The table below covers 16 crystals of space group Fm-3m. Its columns give the mean nearest-neighbour distance and density. None of these values was measured. They come from SevenNet-l3i5 calculations in SevenNet. The column for mean atomic mass needs no calculation. The formula gives it directly.

```
crystal     mean nearest-neighbour distance (Å)  density (g/cm³)  mean atomic mass (u)
Rb2AgSbBr6                                3.054            4.058                 88.00
K2WBr6                                    2.823            4.081                 82.38
MnFePd6                                   2.758           10.484                 93.66
Ba2NiWO6                                  2.168            7.383                 61.32
Na2AgSbBr6                                3.025            3.582                 75.50
NaSr2LiH6                                 2.081            2.833                 21.12
AlFe3                                     2.488            6.813                 48.63
KLaZr2O6                                  2.266            5.169                 45.64
Ba2CdWO6                                  2.199            7.217                 66.69
KNa2AlF6                                  2.130            2.399                 22.60
Sr2ZrFeO6                                 2.155            5.242                 41.83
K2AgSbBr6                                 3.045            3.674                 78.72
Cs2AgSbBr6                                3.068            4.414                 97.49
Fe3Ni                                     2.469            8.101                 56.56
Ba2TaGaO6                                 2.195            7.608                 62.13
TaFeSn2O6                                 2.163            7.319                 57.02
```

The largest mean nearest-neighbour distance belongs to Cs2AgSbBr6 (3.068 Å). The smallest mean nearest-neighbour distance belongs to NaSr2LiH6 (2.081 Å). In most cases a larger mean nearest-neighbour distance goes with a higher mean atomic mass. AlFe3 and Ba2TaGaO6 break the pattern. AlFe3 has the larger mean nearest-neighbour distance, at 2.488 Å against 2.195 Å. Its mean atomic mass, 48.63 u, is lower than the 62.13 u of Ba2TaGaO6. Going down a group gives the series Na2AgSbBr6 3.025 Å, K2AgSbBr6 3.045 Å, Rb2AgSbBr6 3.054 Å, Cs2AgSbBr6 3.068 Å. The mean nearest-neighbour distance rises from each member to the next. Some of these crystals exist only on paper. Calculations of this kind cannot show which of them can be made.